For 7 crystals of space group Pmmm, the lattice parameter b, volume per atom and lattice parameter c were calculated with LDA+U using SIESTA 5.4.2, and the results are collected in the table below. Mean atomic masses are included for reference. They are fixed by the composition and do not come from the calculations.

<table>
<tr><th>crystal</th><th>b (Å)</th><th>volume per atom (Å³)</th><th>mean atomic mass (u)</th><th>c (Å)</th></tr>
<tr><td>SrCaTiSnO6</td><td>5.562</td><td>12.3</td><td>39</td><td>5.5752</td></tr>
<tr><td>SrTiSnPbO6</td><td>5.608</td><td>12.6</td><td>56</td><td>5.6227</td></tr>
<tr><td>BaSrTiSnO6</td><td>5.641</td><td>12.8</td><td>49</td><td>5.6620</td></tr>
<tr><td>TiSiO4</td><td>6.208</td><td>9.1</td><td>23</td><td>6.2440</td></tr>
<tr><td>TiSi2SnO8</td><td>6.283</td><td>9.6</td><td>29</td><td>6.3600</td></tr>
<tr><td>SnSiO4</td><td>6.318</td><td>10.1</td><td>35</td><td>6.4316</td></tr>
<tr><td>ZrHfTi6O16</td><td>6.513</td><td>10.8</td><td>34</td><td>6.5624</td></tr>
</table>

On balance, a higher mean atomic mass goes with a larger volume per atom in this set. SrTiSnPbO6 and BaSrTiSnO6 illustrate an exception: the mean atomic mass of SrTiSnPbO6 (56 u) is higher than that of BaSrTiSnO6 (49 u), but the volume per atom of SrTiSnPbO6 (12.6 Å³) is smaller than that of BaSrTiSnO6 (12.8 Å³).

Calculations of this sort leave open whether each of these crystals can be made. Some have so far existed only on paper.